In this exercise we work with 9 films that contain zinc, whose ionisation energy, electron affinity and band gap were computed at the LDA level in CP2K. Structural relaxation was not part of these runs: it had been done before with HSE06.

\begin{tabular}{lrrrrr}
\hline
crystal & crystal structure & film & ionisation energy (eV) & electron affinity (eV) & band gap (eV) \\
\hline
Zn2Cd3Te3S2(11-20) & R3m & 4.3 Å & 5.8 & 3.58 & 2.236 \\
ZrZnN2(11-20) & P3m1 & 9.8 Å & 4.7 & 2.57 & 2.167 \\
ZnAlNO(100) & Pca2\_1 & 8.2 Å & 5.8 & 4.02 & 1.817 \\
Zn3HgS4(11-20) & P3m1 & 9.6 Å & 5.9 & 4.37 & 1.557 \\
Mg2ZnCdO4(11-20) & P3m1 & 5.0 Å & 5.7 & 4.21 & 1.526 \\
Zn2GaNO2(100) & Cmc2\_1 & 9.6 Å & 5.9 & 4.50 & 1.449 \\
Zn4CdTeSe4(010) & Imm2 & 6.2 Å & 5.1 & 4.09 & 1.055 \\
HgZnTe2(110) & I-42d & 11.1 Å & 5.2 & 4.18 & 0.991 \\
Y2ZnNiO6(11-20) & R-3 & 8.1 Å & 6.5 & 6.17 & 0.338 \\
\hline
\end{tabular}

At the top of the range stands Y2ZnNiO6(11-20), with an electron affinity of 6.17 eV. At the bottom stands ZrZnN2(11-20), with 2.57 eV. Ionisation energy and electron affinity tend to move together here, a higher ionisation energy mostly coming with a larger electron affinity. Zn2Cd3Te3S2(11-20) runs against this trend. Its ionisation energy is higher than that of HgZnTe2(110) (5.8 eV against 5.2 eV), yet its electron affinity is smaller (3.58 eV against 4.18 eV). Averaged over the 4 crystals that contain oxygen, the electron affinity comes to 4.72 eV, compared with 3.76 eV for the rest.